The table gives the surface energy and band gap calculated for 7 films that contain zinc. The calculations were performed with the unnamed plane-wave code at the PBEsol level.

| crystal | crystal structure | film | surface energy (J/m²) | band gap (eV) |
|---|---|---|---|---|
| ZnAl4Ni(100) | I422 | 9.1 Å | 1.29 | 0.000 |
| ZnGa2Ni(10-10) | P-3m1 | 10.0 Å | 1.04 | 0.000 |
| ZnCd2HgO4(11-20) | P3m1 | 6.9 Å | 0.54 | 0.790 |
| CaZnBiF(100) | P4/nmm | 6.3 Å | 0.50 | 0.000 |
| Zn2CdSe3(10-10) | P6_3mc | 3.5 Å | 0.28 | 1.921 |
| Mg2Zn2CdTe5(010) | Imm2 | 4.4 Å | 0.28 | 2.137 |
| Zn6As3BrCl2(10-10) | P31m | 6.2 Å | 0.22 | 1.447 |

Crystals with a larger band gap tend to have a lower surface energy. This tendency does not hold for Mg2Zn2CdTe5(010) and Zn6As3BrCl2(10-10). Although Mg2Zn2CdTe5(010) has the larger band gap of the two (2.137 eV against 1.447 eV), its surface energy, 0.28 J/m², is higher than that of Zn6As3BrCl2(10-10), 0.22 J/m². The surface energy ranges from 0.22 J/m² for Zn6As3BrCl2(10-10) to 1.29 J/m² for ZnAl4Ni(100). Averaged over the 3 crystals that contain cadmium, the surface energy is 0.37 J/m². For the rest of the table, the average is 0.76 J/m².